The table lists the product of resistivity and mean free path, Drude plasma energy, density of states near the Fermi level and mean nearest-neighbour distance of 6 crystals that contain platinum, calculated with PBEsol in VASP.

```
crystal,resistivity × mean free path (×10⁻¹⁶ Ω m²),Drude plasma energy (eV),DOS within 0.2 eV of the Fermi level (states/eV per atom),mean nearest-neighbour distance (Å)
PtW3 (Cu3Au type),6.06,7.4,0.741,2.793
PtRu3 (Pmmm),4.56,8.1,1.017,2.625
Cu2Pt (Cmcm),11.74,5.5,0.309,2.583
Ni2Pt (CdI2 type),4.67,6.9,1.581,2.486
NiPtGe3 (P3m1),8.88,6.5,0.483,2.473
PtSnO2 (R-3m),13.94,4.5,0.397,2.065
```

- PtW3 had the largest mean nearest-neighbour distance, at 2.793 Å, and PtSnO2 the smallest, at 2.065 Å.
- Where the Drude plasma energy was higher, the mean nearest-neighbour distance was usually larger too.
- Against this, PtRu3 had a higher Drude plasma energy than PtW3 (8.1 eV and 7.4 eV), while its mean nearest-neighbour distance was smaller (2.625 Å and 2.793 Å).